Crystals of space group R-3 that contain oxygen: maximum zone-centre phonon frequency without LO shift, Debye temperature and elastic constant C12 from calculations

For 14 crystals of space group R-3 that contain oxygen we calculated the maximum zone-centre phonon frequency without LO shift, Debye temperature and elastic constant C12 with PET-OMat-S in UPET, and the table collects the results. The mean atomic mass is just the formula's atomic masses averaged, so it is not an output of the calculations.

```
crystal    mean atomic mass (u)  max. phonon at Γ, no LO shift (cm⁻¹)  elastic Debye temperature (K)  C12 (GPa)
KV2SbO8                   32.56                                   995                            349       -0.4
KSbN2O8                   26.41                                  1319                            428       25.8
CsAlC2O6                  27.99                                  1404                            411       26.6
RbAlC2O6                  23.25                                  1408                            479       33.8
Li2TaPO6                  32.18                                   902                            731       53.5
LaPb2BiO6                 85.83                                   587                            261       69.0
MnCoC2O6                  23.39                                  1376                            556       79.8
Li8NbO6                   16.29                                   669                            592       82.3
LiNbO3                    29.57                                   751                            401       92.9
CaCrB2O6                  20.97                                  1154                            597       93.8
LaFe2BiO6                 55.56                                   573                            373      101.3
AlFeBi2O6                 59.68                                   662                            429      103.3
Ti2AlFeO6                 27.46                                   672                            518      126.6
HfPdO3                    66.58                                   627                            333      152.4
```

In general, a higher mean atomic mass comes with a lower Debye temperature in this table, with some exceptions. Not every pair fits. For Li2TaPO6 the mean atomic mass is 32.18 u and for RbAlC2O6 it is 23.25 u, so Li2TaPO6 is ahead there. Its Debye temperature, however, is higher: 731 K for Li2TaPO6, 479 K for RbAlC2O6. Comparing AlFeBi2O6 with LiNbO3 likewise goes against the trend. With 59.68 u, AlFeBi2O6 has a higher mean atomic mass than LiNbO3 at 29.57 u, but AlFeBi2O6 ends up with a Debye temperature of 429 K, which is higher than the 401 K we get for LiNbO3. The Debye temperature spans from 261 K for LaPb2BiO6 up to 731 K for Li2TaPO6. Group the crystals into those that contain lithium, 3 of them, and the others. The mean Debye temperature is 575 K for the first group and 430 K for the second.